Calculated values of minimum optical phonon frequency and Poisson's ratio are reported here for 14 crystals that contain tellurium. All calculations used r2SCAN+D3(BJ) as implemented in VASP 6.6.1.

\begin{tabular}{lrrr}
\hline
crystal & structure & min. optical phonon at Γ (cm⁻¹) & Poisson's ratio \\
\hline
InTe & P6\_3/mmc & 15.06 & 0.26 \\
In2TeSe & R3m & 37.32 & 0.25 \\
BiSbTe3 & R3m & 42.98 & 0.23 \\
Al4TeSeS2 & P3m1 & 22.23 & 0.24 \\
ZrTe2 & CdI2 type & 104.03 & 0.20 \\
HfTe2 & CdI2 type & 93.17 & 0.19 \\
Sb2Te3 & R-3m & 48.14 & 0.23 \\
In2TeSe & P6\_3mc & 16.15 & 0.26 \\
Al4TeSe2S & P3m1 & 21.98 & 0.24 \\
TiTe2 & CdI2 type & 103.49 & 0.22 \\
Al2TeSe & P6\_3mc & 18.36 & 0.25 \\
SbAsTeSe2 & P2/m & -89.13 & 0.24 \\
Ga2TeSe & R3m & 57.23 & 0.24 \\
Sb4TeSe5 & Cm & 40.37 & 0.24 \\
\hline
\end{tabular}

The highest minimum optical phonon frequency in the table belongs to ZrTe2 (104.03 cm⁻¹), the lowest to SbAsTeSe2 (-89.13 cm⁻¹). A higher minimum optical phonon frequency mostly goes with a lower Poisson's ratio in this table. In2TeSe (R3m) and SbAsTeSe2 do not follow this tendency. In2TeSe (R3m) has the higher minimum optical phonon frequency (37.32 cm⁻¹ against -89.13 cm⁻¹), but its Poisson's ratio is higher (0.25 against 0.24). Ga2TeSe and BiSbTe3 also depart from the tendency. Ga2TeSe has the higher minimum optical phonon frequency, 57.23 cm⁻¹ compared with 42.98 cm⁻¹, but its Poisson's ratio of 0.24 is higher than the 0.23 of BiSbTe3. Along the series TiTe2 103.49 cm⁻¹, ZrTe2 104.03 cm⁻¹, HfTe2 93.17 cm⁻¹, where one element moves down its group, the minimum optical phonon frequency does not change in one direction throughout. The 8 crystals that contain selenium have a mean minimum optical phonon frequency of 15.56 cm⁻¹. For the others the mean is 67.81 cm⁻¹.

The phonon table lists imaginary frequencies as negative numbers. Any such entry indicates that the structure, in this form, is not stable.